For 9 crystals of space group Amm2, the band gaps were calculated with HSE06@PBE, using GPAW, and the results are collected in the following table. The crystal structures had been relaxed beforehand with PBEsol. The column of mean atomic mass is obtained from the formula of each crystal rather than from the calculations.

```
crystal    mean atomic mass (u)  band gap (eV)
RbBC7                        20            0.7
BaSiO3                       43            5.0
BaSr3HF7                     45            6.0
BaGeO3                       52            2.5
KLaHf2O6                     63            5.5
NaHf2BiO6                    68            4.8
NbInPb2O6                    72            4.0
Zr3HfSe8                     90            1.2
Tl2BrCl                     131            2.6
```

Within this set, the largest band gap belongs to BaSr3HF7 (6.0 eV), while the smallest band gap is found for RbBC7 (0.7 eV). In these data, knowledge of the band gap gives little indication of the mean atomic mass. The 5 crystals that contain oxygen have a mean band gap of 4.4 eV, compared with 2.6 eV for the remainder.